### Volume per atom, density and formation energy in a set of crystals that contain selenium

Here we have calculated the volume per atom, density and formation energy for 8 crystals that contain selenium, using PBEsol as the method and VASP as the program, and collected the results in a table.

```
crystal,volume per atom (Å³),density (g/cm³),formation energy (eV/atom)
In3Sn4SbSe10 (Pm),26.43,6.04,-0.3928
Ni2TeSe (P-6m2),16.25,8.27,-0.2462
SbAsTe2Se (Imm2),26.65,6.62,0.0265
HfTiSe4 (R-3m),19.91,7.54,-0.9028
HfTi3Se8 (P-43m),21.09,6.26,-0.8271
La4SeSO4 (C2/m),19.66,6.17,-3.2074
ZnWSe4 (Cc),22.40,6.98,-0.2284
W3MoSe12 (P4mm),32.36,5.12,0.2203
```

As a rule of thumb for this table, a higher formation energy mostly comes with a larger volume per atom, even if not every pair of crystals follows it. Not every pair follows the trend, however. Ni2TeSe has a higher formation energy than HfTiSe4, with −0.2462 eV/atom compared with −0.9028 eV/atom, but its volume per atom of 16.25 Å³ is smaller than the 19.91 Å³ of HfTiSe4. Reading down the column, we find that the volume per atom is largest for W3MoSe12, at 32.36 Å³, and smallest for Ni2TeSe, at 16.25 Å³.